### Calculated band gap, density and formation energy for crystals of space group I4/mcm

The table below lists the band gap, density and formation energy of 11 crystals of space group I4/mcm, all calculated with PBE in SIESTA 5.4.2.

```
crystal  band gap (eV)  density (g/cm³)  formation energy (eV/atom)
AgAu2              0.0             14.6                       0.189
TlS                0.0              7.5                      -0.181
TlTe               0.0              7.9                      -0.267
TlSe               0.0              8.0                      -0.305
Y5Ni2Bi            0.0              6.4                      -0.455
La5Si3             0.0              5.7                      -0.595
NaO3               0.0              2.3                      -0.621
Y5Pd2Bi            0.0              6.8                      -0.716
RbInTe2            1.0              5.0                      -0.772
CsPbBr3            1.9              4.6                      -1.568
NaAuF4             1.8              5.6                      -1.778
```

The density ranges from 2.3 g/cm³ for NaO3 up to 14.6 g/cm³ for AgAu2. There is a general tendency for the density to be higher where the formation energy is higher, with some exceptions. One exception is NaO3 compared with NaAuF4: the formation energy of NaO3 is higher (-0.621 eV/atom against -1.778 eV/atom), but its density is lower, at 2.3 g/cm³ against 5.6 g/cm³. Down one group of the periodic table, TlS 7.5 g/cm³, TlSe 8.0 g/cm³, TlTe 7.9 g/cm³, the density neither rises nor falls consistently.